## Crystals that contain hydrogen: formation energy and band gap

This table covers 17 crystals that contain hydrogen. Its columns give the formation energy and band gap. The numbers come from r2SCAN+D3(BJ) calculations run in GPAW 26.7.0. The average atomic mass is given for reference. It follows from the formula of each crystal.

| crystal | structure | mean atomic mass (u) | formation energy (eV/atom) | band gap (eV) |
|---|---|---|---|---|
| ScHO2 | Pnma | 19 | −2.8562 | 5.255 |
| ScHO2 | R-3m | 19 | −2.7870 | 4.549 |
| ScHO2 | P6_3/mmc | 19 | −2.7848 | 4.241 |
| MgH2O2 | P-3m1 | 12 | −1.8947 | 5.368 |
| K2CaH2Br2 | P4/mmm | 40 | −1.3951 | 4.021 |
| ZnCdH4O4 | P2/m | 25 | −1.1978 | 2.580 |
| SnH4N2F2 | C2/m | 21 | −1.1032 | 3.815 |
| Na4H3F | Pm-3m | 14 | −0.9790 | 4.513 |
| CuPbH12N2O6 | P-1 | 18 | −0.7806 | 1.506 |
| CaAg2H2Cl2 | P4/mmm | 47 | −0.4623 | 0.000 |
| PbH9C3I | P2_1/m | 27 | −0.1395 | 3.578 |
| K2ZnSiH8 | P3m1 | 15 | −0.0644 | 2.693 |
| Au5HCl4 | I4/mmm | 113 | −0.0223 | 0.241 |
| Au5HBr4 | I4/mmm | 131 | −0.0117 | 0.170 |
| KMgBiH6 | P3m1 | 31 | 0.0777 | 2.747 |
| ZnAg2SiH8 | P3m1 | 26 | 0.3997 | 0.000 |
| ZnAu2SiH8 | P3m1 | 41 | 0.4412 | 0.000 |

A pattern appears when we sort by formation energy. As the formation energy becomes higher, the band gap mostly becomes smaller. Some crystals may break the pattern. Not every crystal follows this trend. Compare KMgBiH6 with CaAg2H2Cl2. KMgBiH6 has the higher formation energy of the two, 0.0777 eV/atom against −0.4623 eV/atom. Yet its band gap is larger, 2.747 eV against 0.000 eV.